For 7 crystals of space group Fm-3m that contain silicon, we calculated the formation energy, density and volume per atom with PBE as implemented in GPAW 26.7.0. The calculations do not provide the mean atomic mass. It is obtained from the formula of each crystal.

```
crystal   formation energy (eV/atom)  density (g/cm³)  volume per atom (Å³)  mean atomic mass (u)
Ru3Si                          0.042             10.1                 13.65                  82.8
Mo3Si                         −0.061              8.8                 14.87                  79.0
Ni3Si                         −0.366              7.8                 10.88                  51.0
Cu3Si                         −0.003              7.4                 12.27                  54.7
Fe3Si                         −0.301              7.3                 11.11                  48.9
FeSi3                          0.289              4.7                 12.48                  35.0
Ca6SiCO2                      −1.040              2.6                 20.00                  31.3
```

The largest volume per atom in the table belongs to Ca6SiCO2, at 20.00 Å³, and the smallest volume per atom to Ni3Si, at 10.88 Å³. In this table, the density and the volume per atom show no clear relation. The density equals the mean atomic mass divided by the volume per atom. With the mass in u and the volume in Å³, multiplying by 1.6605 gives the density in g/cm³. PBE tends to give slightly too large volumes. This makes the calculated densities slightly too low.